## Calculated electron affinity, ionisation energy and band gap of films with (010) faces

Please find below the electron affinity, ionisation energy and band gap of 8 films with (010) faces, which I calculated with PBEsol+D3(BJ) in SIESTA 5.4.2. The calculations used crystal structures that had previously been relaxed with PBE.

| crystal | crystal structure | film | electron affinity (eV) | ionisation energy (eV) | band gap (eV) |
|---|---|---|---|---|---|
| SiGeO4(010) | Cmmm | 12.4 Å | 5.910 | 7.853 | 1.9 |
| Zn3HgS4(010) | Cm | 3.9 Å | 3.165 | 6.104 | 2.9 |
| MgBe3O4(010) | Cm | 7.1 Å | 1.641 | 5.914 | 4.3 |
| GaIn3N4(010) | Cm | 3.5 Å | 4.063 | 5.414 | 1.4 |
| Al3GaAs3P(010) | Cm | 6.0 Å | 4.993 | 5.315 | 0.3 |
| Mg2ZnO3(010) | Immm | 4.3 Å | 2.479 | 4.976 | 2.5 |
| GaIn2SbAs2(010) | Imm2 | 19.6 Å | 4.234 | 4.501 | 0.3 |
| Ga3Sb2As(010) | Imm2 | 12.9 Å | 4.129 | 4.500 | 0.4 |

Of the crystals in the table, 4 contain gallium. Their mean band gap is 0.6 eV, while that of the others is 2.9 eV. Crystals with a larger band gap tend, on the whole, to have a smaller electron affinity. This does not hold for SiGeO4(010) and GaIn2SbAs2(010). The band gap of SiGeO4(010) is larger, at 1.9 eV against 0.3 eV, but its electron affinity is larger, at 5.910 eV against 4.234 eV.